## The volume per atom and band gap of crystals of three elements

Below you will find 9 crystals of three elements. Their volume per atom and band gap were calculated with r2SCAN+D4+SOC, and the unnamed code was the program used. Keep in mind that the mean atomic mass needs no calculation of this kind, since the formula already fixes it.

| crystal | volume per atom (Å³) | mean atomic mass (u) | band gap (eV) |
|---|---|---|---|
| BiAsTe3 (C2/m) | 32.35 | 133.3 | 0.00 |
| SbAsTe3 (C2/m) | 31.04 | 115.9 | 0.00 |
| Zn2BiBr (R3m) | 30.30 | 104.9 | 0.00 |
| Sb2TeSe2 (R3m) | 29.15 | 105.8 | 0.24 |
| Zn2AsBr (R3m) | 25.02 | 71.4 | 0.00 |
| Zn2PCl (P3m1) | 22.08 | 49.3 | 0.00 |
| H9C14I (Pnma) | 11.21 | 12.7 | 2.75 |
| CdH6C2 (P2_1/c) | 10.14 | 15.8 | 4.13 |
| AlHO2 (Pmn2_1) | 6.99 | 15.0 | 6.96 |

A quick scan shows that the volume per atom ranges from 6.99 Å³ for AlHO2 up to 32.35 Å³ for BiAsTe3. As a general pattern, the mean atomic mass tends to be higher where the volume per atom is larger. Some crystals may not follow it.

Exceptions do occur, such as Zn2BiBr compared with Sb2TeSe2. With 30.30 Å³ against 29.15 Å³, Zn2BiBr has the larger volume per atom, but its mean atomic mass (104.9 u) is lower than that of Sb2TeSe2 (105.8 u). The 3 crystals that contain hydrogen have a mean volume per atom of 9.45 Å³. For the others, the mean is 28.32 Å³.